Each of the 8 fluorine-doped crystals that contain oxygen in this table comes with its change in volume per atom and maximum gap near the Fermi level, as calculated with PBE in GPAW.

```json
[
  {"crystal": "SiGeN2O", "crystal structure": "Cm", "defect": "F-doped, cell of 30 atoms", "change in volume (%)": 1.6, "max. gap near the Fermi level (eV)": 2.36},
  {"crystal": "Y2SiGeO7", "crystal structure": "Cm", "defect": "F-doped, cell of 33 atoms", "change in volume (%)": 0.1, "max. gap near the Fermi level (eV)": 2.87},
  {"crystal": "WMoO6", "crystal structure": "P4mm", "defect": "F-doped, cell of 32 atoms", "change in volume (%)": 0.1, "max. gap near the Fermi level (eV)": 0.25},
  {"crystal": "BaTiO3", "crystal structure": "P4mm", "defect": "F-doped, −2.4% biaxial strain in the (001) plane, cell of 30 atoms", "change in volume (%)": -5.0, "max. gap near the Fermi level (eV)": 1.94},
  {"crystal": "Ta2O5", "crystal structure": "Cmmm", "defect": "F-doped, cell of 28 atoms", "change in volume (%)": 0.3, "max. gap near the Fermi level (eV)": 2.21},
  {"crystal": "SiO2", "crystal structure": "C2", "defect": "F-doped, cell of 24 atoms", "change in volume (%)": 3.9, "max. gap near the Fermi level (eV)": 5.04},
  {"crystal": "SiGeO4", "crystal structure": "C2", "defect": "F-doped, cell of 36 atoms", "change in volume (%)": 2.8, "max. gap near the Fermi level (eV)": 3.72},
  {"crystal": "W3MoO12", "crystal structure": "Amm2", "defect": "F-doped, cell of 32 atoms", "change in volume (%)": -1.0, "max. gap near the Fermi level (eV)": 0.46}
]
```

No crystal in the table exceeds the change in volume per atom of F-doped SiO2, at 3.9 %, and none falls below that of F-doped BaTiO3, at -5.0 %. There is a clear tendency here for a larger change in volume per atom to come with a larger maximum gap near the Fermi level.

Not every crystal fits. F-doped WMoO6 has a change in volume per atom of 0.1 % and F-doped BaTiO3 one of -5.0 %, so the change in volume per atom of F-doped WMoO6 is larger. Yet the maximum gap near the Fermi level of F-doped WMoO6 is smaller: 0.25 eV against 1.94 eV. Split the table in two. The 4 crystals that contain silicon average 2.1 % in change in volume per atom, the others -1.4 %.